## Table of Debye temperature, formation energy and shear modulus for crystals of space group Cm

The values in the following table are the Debye temperature, formation energy and shear modulus of 6 crystals of space group Cm. I obtained them from PET-MAD-S 1.6 calculations carried out in UPET. Unlike the other columns, the mean atomic mass comes from the formula and not from any calculation.

| crystal | elastic Debye temperature (K) | formation energy (eV/atom) | shear modulus (GPa) | mean atomic mass (u) |
|---|---|---|---|---|
| Si5Ge3PbC3 | 450.51 | 0.3654 | 60.5 | 50.13 |
| Nb2AsP | 469.80 | -0.9540 | 95.5 | 72.93 |
| Al2GaAuSb4 | 184.83 | -0.1053 | 16.5 | 100.96 |
| GaIn3P4 | 314.11 | -0.3929 | 34.6 | 67.26 |
| Zn4CdSeS4 | 301.01 | -0.9463 | 28.4 | 58.11 |
| AlGa4P4N | 474.19 | -0.5169 | 57.9 | 44.38 |

- I see a general tendency for the shear modulus to be higher in crystals whose Debye temperature is higher.
- The shear modulus of AlGa4P4N is lower than that of Si5Ge3PbC3 (57.9 GPa against 60.5 GPa), even though AlGa4P4N has the higher Debye temperature (474.19 K against 450.51 K).
- With Debye temperatures of 469.80 K and 474.19 K, Nb2AsP and AlGa4P4N are almost alike in this respect. Their shear moduli, 95.5 GPa and 57.9 GPa, are not.

These calculations say nothing about whether each crystal can be made. Some of them exist only on paper.